**Computed band gaps across crystals of space group I-4 that contain tellurium**

I run PBE calculations in GPAW for 8 crystals of space group I-4 that contain tellurium, and the table shows the resulting band gaps. These values use structures that I first relax with r2SCAN. The mean atomic mass is taken from the formula, not from the calculations. PBE usually gives band gaps smaller than the measured values.

| crystal | mean atomic mass (u) | band gap (eV) |
|---|---|---|
| Cd4HgTe5 | 128.82 | 0.4 |
| ZnIn2Te4 | 115.06 | 0.9 |
| Zn4HgTe5 | 110.01 | 0.8 |
| ZnGaInTe4 | 108.62 | 1.0 |
| ZnGa2Te4 | 102.18 | 1.2 |
| Sc2CdTe4 | 101.82 | 1.4 |
| Mg4HgTe5 | 93.58 | 1.6 |
| Be4HgTe5 | 87.46 | 2.0 |

- Crystals with a larger band gap mostly have a lower mean atomic mass, though not without exception.
- Compare ZnIn2Te4 with Zn4HgTe5. The band gap is 0.9 eV for ZnIn2Te4 and 0.8 eV for Zn4HgTe5. The mean atomic mass is 115.06 u and 110.01 u. So ZnIn2Te4 has the larger band gap and yet the higher mean atomic mass.
- The band gap ranges from 0.4 eV for Cd4HgTe5 up to 2.0 eV for Be4HgTe5.